### Films that contain chromium, computed maximum atomic spin moment, work function and surface energy

The table lists maximum atomic spin moment, work function and surface energy for 17 films that contain chromium. All values were calculated with PBEsol in Quantum ESPRESSO 7.5.

| crystal | crystal structure | film | max. spin moment of an atom (μB) | work function (eV) | surface energy (J/m²) |
|---|---|---|---|---|---|
| Nb2CrCN2(010) | Imm2 | 8.6 Å | 1.6 | 3.54 | 1.36 |
| Cr2AlB2(100) | Cmmm | 7.3 Å | 1.7 | 4.30 | 3.66 |
| Ti3Cr2N5(100) | C2/m | 16.7 Å | 1.8 | 4.82 | 2.52 |
| Ti2CrN3(001) | Immm | 17.5 Å | 1.8 | 3.46 | 2.79 |
| TaCrO4(100) | Cmmm | 6.5 Å | 2.0 | 4.99 | 1.43 |
| CrFe2(10-10) | P-3m1 | 10.3 Å | 2.3 | 4.54 | 3.30 |
| TiCrN2(110) | P4/mmm | 6.2 Å | 2.4 | 3.50 | 1.39 |
| CrAgS2(11-20) | R3m | 3.5 Å | 2.5 | 4.86 | 0.53 |
| CrCuSe2(11-20) | R3m | 5.5 Å | 2.9 | 4.96 | 0.59 |
| VCr2As2I2(001) | C2/m | 12.2 Å | 3.0 | 4.01 | 0.10 |
| CrSb(10-10) | NiAs type | 3.4 Å | 3.0 | 4.81 | 1.15 |
| TiCrSb2(11-20) | P-3m1 | 6.1 Å | 3.1 | 4.34 | 1.43 |
| CsCrCl3(010) | C2/m | 10.7 Å | 3.4 | 3.62 | 0.16 |
| CrSn2(0001) | P6_422 | 5.0 Å | 3.5 | 4.17 | 0.58 |
| Cr3Te2Se(11-20) | P-6m2 | 7.6 Å | 3.5 | 4.30 | 0.45 |
| CrTe(11-20) | NiAs type | 4.0 Å | 3.6 | 4.23 | 0.48 |
| CrAu3(111) | Cu3Au type | 7.0 Å | 3.8 | 4.94 | 1.14 |

Crystals with a larger maximum atomic spin moment mostly have a lower surface energy. CrAu3(111) does not follow this. Its maximum atomic spin moment is larger than that of VCr2As2I2(001), 3.8 μB against 3.0 μB. Yet its surface energy is higher: 1.14 J/m² against 0.10 J/m². CrAu3(111) has the largest maximum atomic spin moment in the table, 3.8 μB. The smallest maximum atomic spin moment belongs to Nb2CrCN2(010), with 1.6 μB.